Calculations with PBE+D4 in VASP were carried out for 8 crystals of two elements. The table lists the resulting volume per atom and formation energy.

| crystal | structure | volume per atom (Å³) | formation energy (eV/atom) |
|---|---|---|---|
| BiSb | P2/m | 32.4 | 0.01 |
| InSb | wurtzite | 35.0 | -0.03 |
| AlSb | wurtzite | 29.1 | -0.07 |
| AlSb | zinc blende | 29.1 | -0.08 |
| CuCl2 | fluorite | 18.9 | -0.13 |
| LiAl | Fd-3m | 15.5 | -0.15 |
| CuCl2 | C2/m | 21.6 | -0.57 |
| Na2S | P6_3/mmc | 20.0 | -1.02 |

Of all entries, BiSb had the highest formation energy (0.01 eV/atom) and Na2S the lowest (-1.02 eV/atom). In most cases, the crystals with the higher formation energy also showed the larger volume per atom. The trend did not hold for CuCl2 (fluorite) compared with CuCl2 (C2/m). Although CuCl2 (fluorite) had the higher formation energy (-0.13 eV/atom versus -0.57 eV/atom), its volume per atom (18.9 Å³) was smaller than that of CuCl2 (C2/m) (21.6 Å³).